**Maximum zone-centre phonon frequency without LO shift and net spin moment per atom across a set of crystals of two elements**

The table below lists the maximum zone-centre phonon frequency without LO shift and net spin moment per atom of 11 crystals of two elements, all calculated with rev-vdW-DF2 in VASP 6.6.1.

| crystal | max. phonon at Γ, no LO shift (cm⁻¹) | net moment per atom (μB) |
|---|---|---|
| CoNi (P4/mmm) | 271.97 | 1.1 |
| CoCl2 (R-3m) | 255.99 | 1.0 |
| CrBr2 (rutile) | 227.33 | 1.3 |
| MnBr2 (CdI2 type) | 206.51 | 1.7 |
| FeBr2 (rutile) | 193.00 | 1.3 |
| MnBr2 (rutile) | 186.08 | 1.7 |
| MnTe (zinc blende) | 181.98 | 2.4 |
| MnI2 (CdI2 type) | 179.59 | 1.7 |
| FePd (CsCl type) | 172.98 | 1.7 |
| NiI2 (CdI2 type) | 159.26 | 0.7 |
| CuBr2 (CdI2 type) | 158.95 | 0.3 |

Sorting the crystals by net spin moment per atom does not bring any order into the maximum zone-centre phonon frequency without LO shift. The net spin moment per atom is largest for MnTe, at 2.4 μB, and smallest for CuBr2, at 0.3 μB.